# Crystals that contain nitrogen, calculated cohesive energies

The table lists the cohesive energies of 10 crystals that contain nitrogen, calculated with r2SCAN in VASP. These calculations used structures relaxed in advance with HSE06. The mean atomic mass is not a result of the calculations. It follows from the chemical formula.

```
crystal            mean atomic mass (u)  cohesive energy (eV/atom)
SbNO (I2_12_12_1)                    51                       3.41
AsNO (I2_12_12_1)                    35                       3.68
MgGeN2 (R-3m)                        31                       3.74
HgCN2 (R-3m)                         60                       3.91
BePbN2 (I-42d)                       61                       4.00
ZnCN2 (R-3m)                         26                       4.75
PNO (I2_12_12_1)                     20                       4.92
BeGeN2 (I-42d)                       27                       5.06
MgZnC2N4 (P2/m)                      21                       5.11
BeCN2 (I-42d)                        12                       5.71
```

The cohesive energy ranges from 3.41 eV/atom for SbNO to 5.71 eV/atom for BeCN2. In general, the mean atomic mass is lower where the cohesive energy is higher. Although BePbN2 has a higher cohesive energy than AsNO (4.00 eV/atom and 3.68 eV/atom), its mean atomic mass of 61 u is higher than the 35 u of AsNO.